Each of the 15 crystals that contain magnesium in the table has its maximum zone-centre phonon frequency without LO shift and bulk modulus listed, as calculated with MACE-MPA-0 in MACE.

```
crystal            max. phonon at Γ, no LO shift (cm⁻¹)  bulk modulus (GPa)
SrMgTi2O6 (Fm-3m)                                 858.4               180.7
MgGeO3 (R32)                                      670.1               164.9
MgCo2O3 (P3m1)                                    529.3               140.1
Mg4MnO5 (I4/mmm)                                  516.4               137.5
LaMg2SbO6 (R-3)                                   676.5               133.3
MgCu7O8 (Pm)                                      533.5               116.8
Mg4TeO7 (F-43m)                                   664.3               105.3
Mg6Se5S (C2/m)                                    313.9                62.6
MgZn2CdS4 (P3m1)                                  345.6                59.7
Mg6ZnS7 (I-4m2)                                   399.4                58.1
Mg6Zn2BN (P4/mmm)                                 557.2                55.2
MgSc (CsCl type)                                  253.3                50.0
MgZnSi2Sb4 (I-4)                                  304.3                46.7
Mg2Ge2Sb3P (C2)                                   338.5                45.3
Mg2AsBr (R-3m)                                    261.3                42.2
```

The bulk modulus and the maximum zone-centre phonon frequency without LO shift tend to rise together: a higher bulk modulus usually comes with a higher maximum zone-centre phonon frequency without LO shift. An exception appears with MgCo2O3 (bulk modulus 140.1 GPa, maximum zone-centre phonon frequency without LO shift 529.3 cm⁻¹) and Mg4TeO7 (bulk modulus 105.3 GPa, maximum zone-centre phonon frequency without LO shift 664.3 cm⁻¹): the crystal with the higher bulk modulus, MgCo2O3, has the lower maximum zone-centre phonon frequency without LO shift. Of all entries, SrMgTi2O6 has the highest maximum zone-centre phonon frequency without LO shift (858.4 cm⁻¹) and MgSc the lowest maximum zone-centre phonon frequency without LO shift (253.3 cm⁻¹). A mean maximum zone-centre phonon frequency without LO shift of 635.5 cm⁻¹ holds for the 7 crystals that contain oxygen, compared with 346.7 cm⁻¹ for the others.

Calculations like these leave open whether every crystal can be made, and a few of them exist only on paper.